For 15 crystals that contain ruthenium, the mean nearest-neighbour distance and density were computed at the PBEsol level with VASP 6.6.1. The values are given in the table. The mean atomic mass was not a result of the calculations but followed from the chemical formula.

| crystal | mean nearest-neighbour distance (Å) | mean atomic mass (u) | density (g/cm³) |
|---|---|---|---|
| PtRu (Pmn2_1) | 2.6389 | 148 | 17.313 |
| TaCoNiRu (F-43m) | 2.5745 | 100 | 12.631 |
| Nb3Ru4Mo (Pmmm) | 2.6926 | 97 | 10.617 |
| CuRu3 (Pmm2) | 2.5743 | 92 | 11.735 |
| Ru2Ge3 (I4/mmm) | 2.5875 | 84 | 9.751 |
| Lu2Co3Ru3B4 (Cmmm) | 2.2261 | 73 | 10.429 |
| CoNi2Ru (P3m1) | 2.4562 | 69 | 10.190 |
| Co5Ru (C2/m) | 2.4465 | 66 | 10.009 |
| CoRu3Si3Ge (Pm) | 2.3783 | 65 | 8.183 |
| ZrNb2RuSi4 (Pm) | 2.5204 | 61 | 6.738 |
| NiPd2RuSi4 (Pm) | 2.3702 | 61 | 7.464 |
| RuWO5 (I4mm) | 1.8518 | 52 | 5.133 |
| Al5CuRu2 (Pmm2) | 2.5702 | 50 | 6.065 |
| KLaRu2O6 (P4/mmm) | 2.0905 | 48 | 6.635 |
| Ca2LaRuO6 (C2/m) | 2.0741 | 42 | 5.054 |

In general, a larger mean nearest-neighbour distance went together with a higher mean atomic mass, although not in every case. Against this tendency, the mean nearest-neighbour distance of Al5CuRu2 (2.5702 Å) exceeded that of Lu2Co3Ru3B4 (2.2261 Å), while the mean atomic mass of Al5CuRu2, at 50 u, was lower than that of Lu2Co3Ru3B4, at 73 u. The calculations placed Nb3Ru4Mo at the top of the range in mean nearest-neighbour distance, with 2.6926 Å, and RuWO5 at the bottom, with 1.8518 Å. The mean atomic mass of TaCoNiRu (100 u) and that of Al5CuRu2 (50 u) differed clearly, although their mean nearest-neighbour distance was nearly the same, at 2.5745 Å and 2.5702 Å.